**Calculated minimum direct gap and electron affinity of sheets that contain oxygen**

Using SIESTA, we computed the minimum direct gap and electron affinity of 8 sheets that contain oxygen at the optB88-vdW level. The results are listed in the table.

```json
[
  {"crystal": "MoO3", "form": "2 layers", "minimum direct gap (eV)": 2.4, "electron affinity (eV)": 7.0},
  {"crystal": "SnO2", "form": "3 layers", "minimum direct gap (eV)": 1.8, "electron affinity (eV)": 6.6},
  {"crystal": "Tl2O", "form": "single layer", "minimum direct gap (eV)": 1.1, "electron affinity (eV)": 3.7},
  {"crystal": "SnO", "form": "single layer", "minimum direct gap (eV)": 2.6, "electron affinity (eV)": 3.0},
  {"crystal": "CaHgH4O4", "form": "single layer", "minimum direct gap (eV)": 2.2, "electron affinity (eV)": 2.5},
  {"crystal": "CaCdH4O4", "form": "single layer", "minimum direct gap (eV)": 3.1, "electron affinity (eV)": 1.8},
  {"crystal": "CaZnH4O4", "form": "single layer", "minimum direct gap (eV)": 3.4, "electron affinity (eV)": 1.4},
  {"crystal": "CaMgH4O4", "form": "single layer", "minimum direct gap (eV)": 4.0, "electron affinity (eV)": 1.0}
]
```

With a minimum direct gap of 4.0 eV, CaMgH4O4 stands at the upper end of the range, while Tl2O, at 1.1 eV, marks the lower end. For the majority of entries, a crystal whose minimum direct gap is larger than that of another has a smaller electron affinity.

This trend is not without exceptions. MoO3 has a larger minimum direct gap than Tl2O (2.4 eV against 1.1 eV), yet its electron affinity is larger (7.0 eV against 3.7 eV). Separating the 4 crystals that contain calcium from the rest gives mean values of the minimum direct gap of 3.2 eV and 2.0 eV, respectively.